# Formation energy, density and volume per atom computed for a set of crystals of three elements

The formation energy, density and volume per atom of 8 crystals of three elements were computed at the SevenNet-l3i5 level with SevenNet. The table below collects the results.

```
crystal    structure  formation energy (eV/atom)  density (g/cm³)  volume per atom (Å³)
ZnAlRe2       P4/mmm                       0.135             13.1                 14.67
CoPt2Rh         C2/m                      -0.022             15.9                 14.45
In3SbAs2       I-4m2                      -0.186              5.3                 31.88
Ni6Si2B        P-62m                      -0.500              7.5                 10.27
MgIr2Si      Heusler                      -0.534             13.2                 13.75
TiNiSi2       Pmn2_1                      -0.550              5.1                 13.28
Cu3Sn4O12       Im-3                      -1.159              6.3                 11.98
AlGa3O6          R32                      -2.112              5.7                  9.72
```

ZnAlRe2 had the highest formation energy in the table (0.135 eV/atom), and AlGa3O6 had the lowest formation energy (-2.112 eV/atom). A higher formation energy generally went together with a larger volume per atom. Against this tendency, the volume per atom of Ni6Si2B (10.27 Å³) was smaller than that of TiNiSi2 (13.28 Å³), even though its formation energy was higher (-0.500 eV/atom against -0.550 eV/atom).